# Summary: band gaps of crystals that contain nitrogen

Using GPAW with PW91, I calculated the band gaps of 8 crystals that contain nitrogen, and these are the values. Before these calculations, the structures were relaxed with PBE. The mean atomic mass is taken from the formula and is not an output of the calculations.

```
crystal           band gap (eV)  mean atomic mass (u)
Si3Ge3N8 (Pm)              3.03                  29.6
HfSi4GeN8 (Pm)             2.79                  34.0
ScAl2InN4 (I-4)            2.45                  33.7
Al6Ga2P7N (Cm)             0.61                  33.3
Ta2V2CN3 (P-6m2)           0.00                  64.7
Ga5As2PN2 (Cm)             0.00                  55.7
MnIr3N (Pm-3m)             0.00                 129.1
Ga3InSbN3 (Pmm2)           0.00                  61.0
```

Broadly, the band gap falls as the mean atomic mass rises across the table, though not in every case. One exception is HfSi4GeN8: its mean atomic mass is higher than that of Al6Ga2P7N (34.0 u against 33.3 u), yet its band gap is larger (2.79 eV against 0.61 eV). ScAl2InN4 and Al6Ga2P7N are almost equal in mean atomic mass, at 33.7 u and 33.3 u. Their band gaps, 2.45 eV and 0.61 eV, are clearly apart. Measured band gaps are usually larger than those calculated with PW91. I cannot tell from calculations of this kind whether all of these crystals can be made, and some exist only on paper.